## Computed c-axis lattice thermal conductivities at 300 K of crystals of space group I-4m2

Calculated values (PET-MAD-S 1.6, UPET) of the c-axis lattice thermal conductivities at 300 K are listed for 16 crystals of space group I-4m2. Unlike the other columns, the mean atomic mass is not a result of the calculations but of the formula.

\begin{tabular}{lrr}
\hline
crystal & c-axis lattice thermal conductivity at 300 K (W/(m K)) & mean atomic mass (u) \\
\hline
GaIn2SbAs2 & 7 & 95.16 \\
Cd2HgSeS2 & 1 & 94.75 \\
Cd2HgS3 & 1 & 86.93 \\
Al3Ga2Sb5 & 24 & 82.92 \\
ZnCd2SeS2 & 5 & 72.22 \\
Ga3SbP2 & 19 & 65.48 \\
MgCd2SeS2 & 6 & 65.37 \\
AlGa2As3 & 26 & 65.20 \\
Al3Ga2As5 & 23 & 59.50 \\
Si2Sn & 34 & 58.29 \\
Zn3SeS2 & 15 & 56.54 \\
Al2BAs3 & 45 & 48.26 \\
Al3Ga2P5 & 23 & 37.53 \\
AlGa2N3 & 91 & 34.74 \\
MgZn2O3 & 27 & 33.84 \\
Al2BP3 & 48 & 26.28 \\
\hline
\end{tabular}

Average c-axis lattice thermal conductivity at 300 K of the 4 crystals that contain cadmium: 3 W/(m K). Of the others: 32 W/(m K). Crystals with a higher mean atomic mass mostly have a lower c-axis lattice thermal conductivity at 300 K. An exception: the mean atomic mass of Al3Ga2Sb5 is higher than that of Zn3SeS2 (82.92 u against 56.54 u), but its c-axis lattice thermal conductivity at 300 K is higher (24 W/(m K) against 15 W/(m K)).